Using HSE06 in VASP 6.6.1, we calculated the minimum direct gap, lattice parameter a and density of 10 crystals of space group I-4 that contain oxygen, and the results are listed below. The mean atomic mass is not a calculated result. It follows directly from the formula.

```
crystal   mean atomic mass (u)  minimum direct gap (eV)   a (Å)  density (g/cm³)
TiGeO4                   30.75                     6.35  5.6436              2.4
SiGeO4                   27.45                     6.85  5.0389              2.9
SiPbO4                   49.88                     4.08  5.3556              4.5
GeSnO4                   42.56                     4.95  5.4512              3.6
GeCO4                    24.77                     7.52  4.4757              3.7
ZnAgSbO4                 51.29                     2.37  5.2257              5.0
SnSiO4                   35.13                     5.43  5.3152              3.2
TiSiO4                   23.32                     6.19  5.5651              1.9
ZnAgPO4                  38.32                     4.41  4.8945              4.5
ZnAgAsO4                 44.60                     3.38  5.0464              4.9
```

Of all entries, GeCO4 has the largest minimum direct gap at 7.52 eV, and ZnAgSbO4 has the smallest minimum direct gap at 2.37 eV. In most cases, the crystals with a higher mean atomic mass show a smaller minimum direct gap. Exceptions exist. For SiGeO4, the mean atomic mass is 27.45 u and the minimum direct gap 6.85 eV, for TiSiO4 they are 23.32 u and 6.19 eV, so the mean atomic mass of SiGeO4 is higher while its minimum direct gap is larger. The 3 crystals that contain zinc have a mean minimum direct gap of 3.39 eV. The rest average 5.91 eV. Moving one element down its group gives the series ZnAgPO4 4.41 eV, ZnAgAsO4 3.38 eV, ZnAgSbO4 2.37 eV. The minimum direct gap decreases at each step.